### Computed mean nearest-neighbour distance, surface energy, minimum direct gap and electron affinity for films with (110) faces that contain oxygen

The table below lists the mean nearest-neighbour distance, surface energy, minimum direct gap and electron affinity of 8 films with (110) faces that contain oxygen, calculated with PBEsol in Quantum ESPRESSO 7.5.

| crystal | crystal structure | film | mean nearest-neighbour distance (Å) | surface energy (J/m²) | minimum direct gap (eV) | electron affinity (eV) |
|---|---|---|---|---|---|---|
| BaO(110) | rock salt | 9.8 Å | 2.601 | 0.88 | 1.535 | 1.220 |
| SrO(110) | rock salt | 7.2 Å | 2.363 | 1.17 | 1.952 | 1.329 |
| MgZnO2(110) | P4/mmm | 6.4 Å | 2.108 | 0.86 | 2.658 | 3.327 |
| LiInO2(110) | I4_1/amd | 7.7 Å | 2.031 | 1.52 | 1.615 | 3.784 |
| TaNO(110) | P2_1/c | 10.5 Å | 1.988 | 1.85 | 1.741 | 3.653 |
| ZrO2(110) | I4_1/amd | 8.5 Å | 1.984 | 1.54 | 3.616 | 2.740 |
| V2Zn2O7(110) | C2/m | 15.1 Å | 1.766 | 0.46 | 2.262 | 5.285 |
| HfSiO4(110) | I4_1/amd | 9.3 Å | 1.717 | 1.38 | 4.536 | 3.385 |

Among these crystals, BaO(110) has the smallest minimum direct gap (1.535 eV) and HfSiO4(110) the largest (4.536 eV). Compare the mean nearest-neighbour distance and minimum direct gap columns: a larger mean nearest-neighbour distance tends to go with a smaller minimum direct gap. Not every pair follows this. For SrO(110) and LiInO2(110) the mean nearest-neighbour distance is 2.363 Å and 2.031 Å, and the minimum direct gap is 1.952 eV and 1.615 eV, so SrO(110) has the larger mean nearest-neighbour distance but the larger minimum direct gap. Compare TaNO(110) and ZrO2(110): the mean nearest-neighbour distance is almost equal (1.988 Å against 1.984 Å), while the minimum direct gap is 1.741 eV against 3.616 eV.